All maximum atomic spin moment, degree of spin polarisation near the Fermi level and density of states near the Fermi level values for the 6 crystals that contain erbium below were calculated in FLEUR at the PBE level.

```
crystal            max. spin moment of an atom (μB)  degree of spin polarisation (%)  DOS within 0.2 eV of the Fermi level (states/eV per atom)
ErSb (rock salt)                              2.547                             94.8                                                      8.375
ErZn (CsCl type)                              2.394                             92.0                                                      8.155
ErAs (rock salt)                              2.619                             95.8                                                      8.113
ErS (zinc blende)                             2.216                             99.6                                                      8.010
ErS (P6_3/mmc)                                2.227                             97.4                                                      7.825
ErS (rock salt)                               2.295                             97.6                                                      7.508
```

Of all the crystals in the table, ErSb shows the highest density of states near the Fermi level (8.375 states/eV per atom) and ErS (rock salt) the lowest (7.508 states/eV per atom). There is a general tendency for the degree of spin polarisation near the Fermi level to be lower in crystals whose density of states near the Fermi level is higher. The tendency does not hold for every pair. ErSb has the higher density of states near the Fermi level (8.375 states/eV per atom against 8.155 states/eV per atom for ErZn), yet its degree of spin polarisation near the Fermi level of 94.8 % is higher than that of ErZn, at 92.0 %. A mean density of states near the Fermi level of 7.781 states/eV per atom is found for the 3 crystals that contain sulfur, against 8.214 states/eV per atom for all other entries.